We used UPET with PET-OMat-S to calculate the mean nearest-neighbour distance and Debye temperature of 12 crystals of space group P-62m, and the table summarizes what came out.

| crystal | mean nearest-neighbour distance (Å) | elastic Debye temperature (K) |
|---|---|---|
| VPtSi | 2.451 | 383 |
| HfCuSn | 2.728 | 270 |
| Mo6Si2Ge | 2.572 | 372 |
| VPdSi | 2.477 | 427 |
| Hf5TiTe6 | 2.870 | 290 |
| Ta3NbW2C6 | 2.235 | 527 |
| VNiSi | 2.363 | 570 |
| GaPd2 | 2.617 | 272 |
| TiNiSi | 2.425 | 551 |
| LaCdIr | 2.938 | 195 |
| Mo6As5P | 2.516 | 480 |
| VWSi | 2.517 | 417 |

At one end of the range sits VNiSi, whose Debye temperature is 570 K, and at the other end sits LaCdIr, with 195 K. There is a general tendency for the Debye temperature to be lower where the mean nearest-neighbour distance is larger.

A counterexample is Mo6As5P, whose mean nearest-neighbour distance (2.516 Å) is larger than that of VPtSi (2.451 Å) but whose Debye temperature (480 K) is higher than the value for VPtSi (383 K). VPtSi and TiNiSi differ little in mean nearest-neighbour distance, at 2.451 Å and 2.425 Å, but clearly in Debye temperature, at 383 K and 551 K.